**Distance to the site's neighbours and substitution energy in tin-doped crystals that contain palladium**

The values in the following table are the distance to the site's neighbours and substitution energy of 6 tin-doped crystals that contain palladium. I obtained them from PET-MAD-S 1.6 calculations carried out in UPET.

\begin{tabular}{lrrrr}
\hline
crystal & crystal structure & defect & mean distance to neighbours (Å) & substitution energy (eV) \\
\hline
Sr2InPd2 & C2/c & Sn-doped, cell of 30 atoms & 2.771 & -0.340 \\
InPd & R-3m & Sn-doped, cell of 32 atoms & 2.983 & 0.215 \\
AlPd & P2\_13 & Sn-doped, cell of 32 atoms & 2.688 & 1.231 \\
In7Pd3 & Im-3m & Sn-doped, cell of 40 atoms & 2.757 & 0.274 \\
ZnAl4Pd & I422 & Sn-doped, cell of 24 atoms & 2.779 & 1.414 \\
In3Pd2 & P-3m1 & Sn-doped, cell of 30 atoms & 3.032 & 0.315 \\
\hline
\end{tabular}

No crystal here exceeds the distance to the site's neighbours of Sn-doped In3Pd2, which is 3.032 Å, and none falls below that of Sn-doped AlPd, which is 2.688 Å. Between substitution energy and distance to the site's neighbours there is no evident link in these data. Defect energies in this entry are for neutral defects whose atoms are exchanged with the pure elements.